# Table of Young's modulus, formation energy, Poisson's ratio and transverse speed of sound for crystals of four elements

The data set covers 13 crystals of four elements. For each crystal it gives Young's modulus, formation energy, Poisson's ratio and transverse speed of sound, calculated with MACE-MPA-0+D3(BJ) using MACE.

```
crystal      structure  Young's modulus (GPa)  formation energy (eV/atom)  Poisson's ratio  transverse speed of sound (km/s)
AlGaIn8Sb10         Cm                  49.15                      -0.050           0.3250                              1.83
AlGa3In2Sb6         Cm                  60.86                      -0.087           0.3047                              2.07
Cu2HgSiSe4         I-4                  50.24                      -0.253           0.3709                              1.72
SiGeSnN4        P2_1/m                 148.59                      -0.420           0.3533                              3.32
SrMgFeH6         F-43m                  73.95                      -0.469           0.3146                              2.80
Mg4HfTiS8       P222_1                  46.88                      -1.504           0.3886                              2.23
Ba2CuAgO3           Cm                  42.91                      -1.672           0.3488                              1.74
KLaC2O6             Cm                  46.74                      -2.350           0.2527                              2.29
CaAlGa3O7           P1                  98.86                      -2.540           0.3349                              3.04
HfIn2SiO7           Cm                 109.02                      -2.584           0.3367                              2.61
Al3AsP2O12          C2                  68.89                      -2.614           0.1387                              3.26
Sr3Si6N2O12        P-3                 101.84                      -2.891           0.2687                              3.31
Y6TaNbO14         C2/m                 226.46                      -3.572           0.2712                              3.91
```

The Young's modulus ranges from 42.91 GPa for Ba2CuAgO3 to 226.46 GPa for Y6TaNbO14. A higher transverse speed of sound tends to go with a higher Young's modulus. KLaC2O6 and Cu2HgSiSe4 run against this tendency. The transverse speed of sound of KLaC2O6 is higher, at 2.29 km/s against 1.72 km/s. Yet its Young's modulus is lower, at 46.74 GPa against 50.24 GPa. SiGeSnN4 and Al3AsP2O12 share almost the same transverse speed of sound: 3.32 km/s against 3.26 km/s. Their Young's modulus differs clearly: 148.59 GPa against 68.89 GPa.